Table of densities of states near the Fermi level for crystals of three elements

The table holds calculated densities of states near the Fermi level. It covers 8 crystals of three elements. The method is LDA, and the program is FLEUR. Geometries were taken from a PBEsol relaxation done beforehand. The mean atomic mass is derived from the formula, not from the calculations.

```
crystal           structure  mean atomic mass (u)  DOS within 0.2 eV of the Fermi level (states/eV per atom)
CoNi2Si             Heusler                 51.10                                                        1.3
TiAlNi2             Heusler                 48.06                                                        0.9
MnCrTe2                Pmma                 90.53                                                        0.8
YCo2Si2              I4/mmm                 52.59                                                        0.6
TaPt2Te6               C2/m                148.52                                                        0.5
Si2Sn3Pb3              Pmm2                129.24                                                        0.2
KCrF3      cubic perovskite                 29.62                                                        0.2
InBP2                  P3m1                 46.89                                                        0.1
```

In this table, density of states near the Fermi level and mean atomic mass show no clear relation. The density of states near the Fermi level ranges from 0.1 states/eV per atom for InBP2 to 1.3 states/eV per atom for CoNi2Si.